Computed electron affinity and ionisation energy for films that contain oxygen

The 9 films that contain oxygen in the table were treated with PW91 in SIESTA 5.4.2, and their electron affinity and ionisation energy are given as calculated. Before these calculations, the geometries were relaxed with PBEsol.

| crystal | crystal structure | film | electron affinity (eV) | ionisation energy (eV) |
|---|---|---|---|---|
| K4IrO4(100) | I4/m | 11.7 Å | 0.89 | 1.1 |
| ZrO2(100) | P4_2/nmc | 3.6 Å | 2.55 | 6.1 |
| Sr2HfRuO6(100) | I4/m | 5.6 Å | 3.68 | 3.8 |
| Si4PN3O2(110) | – | 9 Å, P at the surface | 3.84 | 5.7 |
| LaTaSi2O8(100) | I-4m2 | 6.9 Å | 4.04 | 7.2 |
| RhAgO2(10-10) | P6_3/mmc | 7.9 Å | 4.49 | 4.7 |
| In2Si2O7(110) | C2/m | 5.2 Å | 5.18 | 7.2 |
| V2O5(010) | Pmmn | 17.5 Å | 5.40 | 6.4 |
| Li2NbSbO6(010) | Amm2 | 10.0 Å | 6.23 | 7.5 |

Crystals with a higher ionisation energy tend to have a larger electron affinity as well. ZrO2(100) is an exception: its ionisation energy is higher than that of RhAgO2(10-10) (6.1 eV against 4.7 eV), yet its electron affinity is smaller (2.55 eV against 4.49 eV).